## Single layers and their calculated net spin moment per atom and density of states near the Fermi level

This table covers 6 single layers. For each crystal it gives the net spin moment per atom and density of states near the Fermi level. The values come from calculations with r2SCAN, run in VASP. The crystal structures had been relaxed beforehand with a different method, PBE+D3(BJ).

```
crystal    net moment per atom (μB)  DOS within 0.2 eV of the Fermi level (states/eV per atom)
HfVTe4                         0.27                                                       0.39
ZrVTe2Se2                      0.26                                                       0.35
ZrHfVTe6                       0.20                                                       0.34
VSe2                           0.33                                                       0.44
VMoTeS3                        0.16                                                       0.35
TaVSnS6                        0.22                                                       0.43
```

- In most cases, the crystal with the higher density of states near the Fermi level also has the larger net spin moment per atom.
- VMoTeS3 and ZrHfVTe6 go against this tendency. The density of states near the Fermi level of VMoTeS3 is higher, at 0.35 states/eV per atom against 0.34 states/eV per atom. Yet its net spin moment per atom is smaller, at 0.16 μB against 0.20 μB.
- No crystal in the table has a net spin moment per atom above that of VSe2, which is 0.33 μB. None has a net spin moment per atom below that of VMoTeS3, which is 0.16 μB.